**Minimum direct gaps of crystals that contain boron**

For 18 crystals that contain boron, the minimum direct gaps given below were calculated with HSE06@PBE using GPAW 26.7.0. Structural relaxation preceded the calculations and was done with r2SCAN. The column for mean atomic mass reflects the formula alone, not the calculations.

\begin{tabular}{lrrr}
\hline
crystal & structure & mean atomic mass (u) & minimum direct gap (eV) \\
\hline
MgB2H8 & P4\_2nm & 4.9 & 6.6 \\
SrSnB2O6 & R-3 & 32.4 & 6.3 \\
Al2BN3 & P6\_3mc & 17.8 & 6.0 \\
BaSnB2O6 & R-3 & 37.4 & 6.0 \\
MgSnB2O6 & R-3 & 26.1 & 5.9 \\
Ba2ZnB2O6 & R-3m & 41.6 & 5.6 \\
Al3B5N8 & Cm & 15.4 & 4.7 \\
ZrBN2Cl & I-4m2 & 33.1 & 4.3 \\
BSbO4 & I4\_1/amd & 32.8 & 3.6 \\
Sr2HgB2O6 & R-3m & 44.9 & 3.2 \\
B6Sb & R-3m & 26.7 & 3.2 \\
B6P5N & Cm & 19.5 & 2.7 \\
B6AsN5 & Cm & 17.5 & 2.2 \\
AlInB2N4 & Pm & 27.4 & 2.2 \\
LiBC & P6\_3/mmc & 9.9 & 1.9 \\
NaLiB2C2 & P-6m2 & 12.6 & 1.8 \\
B3AsP2 & I-4m2 & 28.2 & 1.8 \\
In2BN3 & P6\_3mc & 47.1 & 1.3 \\
\hline
\end{tabular}

In2BN3 has the smallest minimum direct gap (1.3 eV), and MgB2H8 the largest (6.6 eV). Minimum direct gap and mean atomic mass are not clearly related in these crystals.

Calculations of this kind do not show whether all of these crystals can be made, and some exist only on paper.